## Distance to the site's neighbours and substitution energy for a set of sulfur-doped crystals

Here are 15 sulfur-doped crystals with their distance to the site's neighbours and substitution energy. None of these numbers were measured. They come from MACE-MPA-0 calculations run in MACE.

\begin{tabular}{lrrrr}
\hline
crystal & crystal structure & defect & mean distance to neighbours (Å) & substitution energy (eV) \\
\hline
ZrTaCN & P4/mmm & S-doped, cell of 32 atoms & 2.42 & 2.0 \\
Mg2ZnCl6 & – & S-doped, sheet, cell of 27 atoms & 2.40 & 2.0 \\
Zr2N & P4\_2/mnm & S-doped, cell of 24 atoms & 2.46 & 1.5 \\
LaCl3 & P6\_3/m & S-doped, cell of 24 atoms & 3.29 & 2.1 \\
Si5GeN8 & Pm & S-doped, cell of 42 atoms & 2.11 & 2.8 \\
BaTiO3 & Amm2 & S-doped, cell of 40 atoms & 2.35 & 3.8 \\
AlN & zinc blende & S-doped, cell of 54 atoms & 2.22 & 2.4 \\
Zr2Hf2CN3 & R3m & S-doped, cell of 32 atoms & 2.46 & 2.3 \\
Si2N2O & Cmc2\_1 & S-doped, cell of 30 atoms & 2.15 & 3.4 \\
Sn2SbCl & R-3m & S-doped, cell of 28 atoms & 2.99 & 0.7 \\
Zr8CN7 & C2/m & S-doped, cell of 32 atoms & 2.49 & 1.7 \\
Ti4C3N & R-3m & S-doped, cell of 32 atoms & 2.33 & 1.8 \\
Y2Si2O7 & P2\_1/m & S-doped, cell of 44 atoms & 2.07 & 3.8 \\
AlInSbAs & R3m & S-doped, cell of 28 atoms & 2.63 & 0.0 \\
Ga4GeSb2Se & I-42m & S-doped, cell of 40 atoms & 2.51 & -0.7 \\
\hline
\end{tabular}

Crystals with a larger distance to the site's neighbours mostly have a lower substitution energy. The rule is not strict, though. The tendency does not hold for S-doped LaCl3 and S-doped Zr2N. With 3.29 Å against 2.46 Å, S-doped LaCl3 has the larger distance to the site's neighbours, but with 2.1 eV against 1.5 eV, its substitution energy is higher. All defects here carry no charge. Their energies assume that atoms are exchanged with the pure elements.